We begin with a table of 6 crystals of three elements and their density and volume per atom. The values come from calculations with PBE, carried out in the unnamed code.

| crystal | structure | density (g/cm³) | volume per atom (Å³) |
|---|---|---|---|
| GaPtSe3 | cubic perovskite | 6.5 | 25.4 |
| Sr2CdP3 | P6/mmm | 2.8 | 37.0 |
| LaNbO | P4mm | 7.9 | 17.4 |
| TaInS3 | I4/mcm | 6.0 | 21.8 |
| ZnBrF5 | P4/mmm | 4.9 | 11.7 |
| Ti2NiSi3 | Pmmn | 4.8 | 13.8 |

- Of all the crystals listed, LaNbO has the highest density, at 7.9 g/cm³. The lowest density belongs to Sr2CdP3, at 2.8 g/cm³.
- For these crystals the density does not follow the volume per atom in any clear way.
- A useful relation here is that the density is the mean atomic mass divided by the volume per atom, where mass in u divided by volume in Å³, times 1.6605, gives g/cm³.

As a rule, PBE slightly overestimates volumes, and as a result it slightly underestimates densities.